The table below lists the mean nearest-neighbour distance, minimum direct gap and formation energy of 21 crystals that contain titanium, all calculated with LDA in VASP.

| crystal | mean nearest-neighbour distance (Å) | minimum direct gap (eV) | formation energy (eV/atom) |
|---|---|---|---|
| TiC (zinc blende) | 2.014 | 0.303 | -0.124 |
| HfTiC2 (P6_3mc) | 2.017 | 0.512 | -0.336 |
| La2TiRuO6 (Fm-3m) | 2.079 | 0.955 | -3.130 |
| TiSi3C4 (P3m1) | 1.892 | 1.047 | -0.158 |
| TiSi2C3 (P3m1) | 1.901 | 1.116 | -0.121 |
| BaTiV2O8 (I-4m2) | 1.813 | 1.480 | -2.751 |
| CaTi2PbO6 (I-42m) | 2.050 | 1.757 | -3.117 |
| MgTiN2 (P3m1) | 2.002 | 1.772 | -1.529 |
| SrCaTi2O6 (Fm-3m) | 2.077 | 1.819 | -3.560 |
| BaCaTi2O6 (P4/mmm) | 2.081 | 2.058 | -3.524 |
| Ti2SnPb3O9 (Pmm2) | 2.022 | 2.070 | -2.362 |
| ZrTiPb2O6 (Amm2) | 2.032 | 2.123 | -2.745 |
| ZrTiPb2O6 (Pmm2) | 2.026 | 2.196 | -2.746 |
| HfTiPb2O6 (Pmm2) | 2.029 | 2.219 | -2.795 |
| HfTiO4 (P-4m2) | 1.970 | 2.400 | -3.627 |
| HfTiO4 (P-42_1m) | 1.957 | 2.464 | -3.677 |
| BaSrZrTiO6 (Pmm2) | 2.095 | 2.473 | -3.611 |
| SrHfTiPbO6 (I-4) | 2.085 | 2.621 | -3.248 |
| Zr3TiO8 (Pmm2) | 1.999 | 2.814 | -3.719 |
| KTi2AlO6 (Amm2) | 1.848 | 3.151 | -3.079 |
| TiSi3O8 (P3) | 1.626 | 4.419 | -3.145 |

TiSi3O8 has the largest minimum direct gap in the table, 4.419 eV, and TiC the smallest minimum direct gap, 0.303 eV. In most cases, a crystal with a larger minimum direct gap has a lower formation energy.

An exception to the tendency is found in Ti2SnPb3O9 and La2TiRuO6, where the minimum direct gap is larger for Ti2SnPb3O9 (2.070 eV versus 0.955 eV) while the formation energy of Ti2SnPb3O9 is higher (-2.362 eV/atom versus -3.130 eV/atom). CaTi2PbO6 and MgTiN2 have nearly the same minimum direct gap, 1.757 eV and 1.772 eV, but clearly different formation energy, -3.117 eV/atom and -1.529 eV/atom.